The table holds 11 sheets that contain tellurium. It lists their energy above the bulk and work function. GPAW was used to compute these with PBE+D3(BJ).

| crystal | form | energy above the bulk (J/m²) | work function (eV) |
|---|---|---|---|
| ZrHf3TeSe7 | 2 layers | 0.45 | 5.1 |
| SnTeS | 2 layers | 0.35 | 5.4 |
| VRhGe2Te6 | 2 layers | 0.52 | 4.8 |
| Pt3Te2 | 2 layers | 0.78 | 3.8 |
| TaIrTe4 | 2 layers | 0.62 | 4.3 |
| VAlTe4 | 2 layers | 0.58 | 4.9 |
| Sn2TeSe2S | 2 layers | 0.36 | 5.3 |
| AlInTe3 | 2 layers | 0.35 | 5.0 |
| FeTe | single layer | 0.59 | 4.2 |
| B2TeS2 | 2 layers | 0.46 | 3.7 |
| ZrTe2 | 2 layers | 0.60 | 4.9 |

- SnTeS has the largest work function in the table, at 5.4 eV. B2TeS2 has the smallest, at 3.7 eV.
- The work function mostly falls as the energy above the bulk grows. A few crystals may break this pattern.
- An exception: ZrTe2 has an energy above the bulk of 0.60 J/m², above the 0.46 J/m² of B2TeS2. Its work function, 4.9 eV, is larger than the 3.7 eV of B2TeS2.